**The formation energy, density and lattice parameter a of crystals of space group P312**

For 7 crystals of space group P312, the formation energy, density and lattice parameter a were calculated with PBE, using the unnamed code. The table collects the results. The mean atomic mass is not a calculated result. It follows directly from the formula.

| crystal | formation energy (eV/atom) | density (g/cm³) | mean atomic mass (u) | a (Å) |
|---|---|---|---|---|
| Ta6CN2 | −0.8370 | 15.28 | 125.1 | 5.35 |
| Al10WMo | −0.2013 | 4.92 | 45.8 | 4.91 |
| Ta6C2N | −0.7245 | 15.06 | 124.9 | 5.38 |
| BaNbSbO6 | −2.3283 | 5.10 | 49.8 | 5.42 |
| NbAl10W | −0.1953 | 4.76 | 45.5 | 4.95 |
| TaAl10W | −0.1714 | 5.53 | 52.9 | 4.95 |
| CrAl10W | −0.1297 | 4.63 | 42.1 | 4.87 |

BaNbSbO6 has the largest lattice parameter a in the table, 5.42 Å, and CrAl10W has the smallest, at 4.87 Å. There is a tendency for the formation energy to be lower in crystals whose lattice parameter a is larger. TaAl10W and Al10WMo go against the tendency. With 4.95 Å against 4.91 Å, the lattice parameter a of TaAl10W is larger, while its formation energy, −0.1714 eV/atom, is higher than that of Al10WMo, −0.2013 eV/atom.